**Films that contain aluminium: minimum direct gap and mean nearest-neighbour distance**

Calculations with PBEsol in Quantum ESPRESSO 7.5 gave the minimum direct gap and mean nearest-neighbour distance shown here. The table contains 9 films that contain aluminium.

| crystal | crystal structure | film | minimum direct gap (eV) | mean nearest-neighbour distance (Å) |
|---|---|---|---|---|
| Al2SbP(110) | – | 9 Å, P at the surface | 0.7 | 2.4470 |
| AlIn2P3(010) | Cc | 18.2 Å | 1.5 | 2.4139 |
| Al2GaP3(010) | – | 12 Å, P at the surface | 1.7 | 2.3439 |
| Sc3AlInN5(010) | Cm | 6.7 Å | 1.6 | 2.1276 |
| Sc3AlN4(010) | P2_1/m | 7.7 Å | 0.5 | 2.0414 |
| AlInO3(100) | C2/m | 12.6 Å | 2.6 | 1.8485 |
| Al3GaO6(11-20) | R-3 | 9.7 Å | 3.1 | 1.8207 |
| AlGaO3(110) | C2/m | 8.7 Å | 2.7 | 1.7925 |
| Al2SiGeO7(010) | Cm | 7.8 Å | 3.0 | 1.7221 |

The largest value of the minimum direct gap is 3.1 eV, for Al3GaO6(11-20). The smallest is 0.5 eV, for Sc3AlN4(010). The minimum direct gap and the mean nearest-neighbour distance tend to move in opposite directions. Where the minimum direct gap is larger, the mean nearest-neighbour distance is mostly smaller. Against the trend, the mean nearest-neighbour distance of AlIn2P3(010) is larger than that of Sc3AlN4(010), at 2.4139 Å against 2.0414 Å. This holds although the minimum direct gap of AlIn2P3(010) is larger, at 1.5 eV against 0.5 eV. The 4 crystals that contain oxygen have a mean minimum direct gap of 2.9 eV. The other crystals have a mean of 1.2 eV.